For 7 films with (110) faces, the electron affinity and minimum direct gap were calculated with PBEsol using Quantum ESPRESSO and are given below. Prior relaxation of the structures used r2SCAN.

```
crystal,crystal structure,film,electron affinity (eV),minimum direct gap (eV)
AlAs(110),zinc blende,14.1 Å,4.518,1.35
BeS(110),zinc blende,15.5 Å,3.790,3.19
AlSb(110),zinc blende,4.4 Å,3.768,1.57
NaNO2(110),Imm2,15.2 Å,3.329,2.39
SrC2(110),I4/mmm,5.8 Å,2.776,2.55
SiO2(110),C222_1,4.4 Å,2.753,5.62
NaH(110),rock salt,10.2 Å,1.295,3.57
```

A larger minimum direct gap mostly goes with a smaller electron affinity. BeS(110) departs from this trend: its minimum direct gap of 3.19 eV exceeds the 2.39 eV of NaNO2(110), yet its electron affinity of 3.790 eV is larger than the 3.329 eV of NaNO2(110). With 5.62 eV, SiO2(110) shows the largest minimum direct gap. AlAs(110) shows the smallest, with 1.35 eV.